For 15 crystals that contain oxygen we computed the minimum direct gap and effective electron mass at the PBE level in CP2K. The results are given in the following table. Before these calculations, all structures were relaxed with PBEsol. We list the mean atomic mass for reference. It is taken from the formula rather than computed.

```json
[
  {"crystal": "HfSi2O6", "structure": "C222", "minimum direct gap (eV)": 5.224, "electron mass (mₑ)": 0.582, "mean atomic mass (u)": 37},
  {"crystal": "Al3GaO6", "structure": "R3", "minimum direct gap (eV)": 4.890, "electron mass (mₑ)": 0.382, "mean atomic mass (u)": 25},
  {"crystal": "Hf2GeO6", "structure": "C222", "minimum direct gap (eV)": 4.602, "electron mass (mₑ)": 0.626, "mean atomic mass (u)": 58},
  {"crystal": "Y3ScO6", "structure": "R3", "minimum direct gap (eV)": 4.532, "electron mass (mₑ)": 1.276, "mean atomic mass (u)": 41},
  {"crystal": "KTaO3", "structure": "cubic perovskite", "minimum direct gap (eV)": 2.928, "electron mass (mₑ)": 0.404, "mean atomic mass (u)": 54},
  {"crystal": "Ta3NbO10", "structure": "Amm2", "minimum direct gap (eV)": 2.796, "electron mass (mₑ)": 0.877, "mean atomic mass (u)": 57},
  {"crystal": "Hf3GeO8", "structure": "Amm2", "minimum direct gap (eV)": 2.542, "electron mass (mₑ)": 0.625, "mean atomic mass (u)": 61},
  {"crystal": "La2ZnSiO6", "structure": "P4/mmm", "minimum direct gap (eV)": 2.524, "electron mass (mₑ)": 0.461, "mean atomic mass (u)": 47},
  {"crystal": "Nb2Cd2O7", "structure": "Fd-3m", "minimum direct gap (eV)": 2.477, "electron mass (mₑ)": 0.328, "mean atomic mass (u)": 48},
  {"crystal": "ZrHfPb2O6", "structure": "Amm2", "minimum direct gap (eV)": 2.183, "electron mass (mₑ)": 0.307, "mean atomic mass (u)": 78},
  {"crystal": "NaLaTi2O6", "structure": "Amm2", "minimum direct gap (eV)": 2.158, "electron mass (mₑ)": 0.593, "mean atomic mass (u)": 35},
  {"crystal": "NbSn2BiO6", "structure": "Pmm2", "minimum direct gap (eV)": 1.764, "electron mass (mₑ)": 0.967, "mean atomic mass (u)": 64},
  {"crystal": "HfSi3O8", "structure": "P2/m", "minimum direct gap (eV)": 1.764, "electron mass (mₑ)": 0.777, "mean atomic mass (u)": 33},
  {"crystal": "TiPbBi2O6", "structure": "Pmm2", "minimum direct gap (eV)": 1.611, "electron mass (mₑ)": 0.607, "mean atomic mass (u)": 77},
  {"crystal": "Cu2GeO2", "structure": "C2/c", "minimum direct gap (eV)": 1.165, "electron mass (mₑ)": 0.482, "mean atomic mass (u)": 46}
]
```

For the effective electron mass, the range runs from 0.307 mₑ for ZrHfPb2O6 up to 1.276 mₑ for Y3ScO6. For this set of crystals, knowing the effective electron mass tells us little about the minimum direct gap. Hf2GeO6 and Hf3GeO8 have nearly the same effective electron mass (0.626 mₑ and 0.625 mₑ), but clearly different minimum direct gaps: 4.602 eV for Hf2GeO6 and 2.542 eV for Hf3GeO8.

Keep in mind that these calculations say nothing about whether each crystal can actually be made. Some are known only on paper.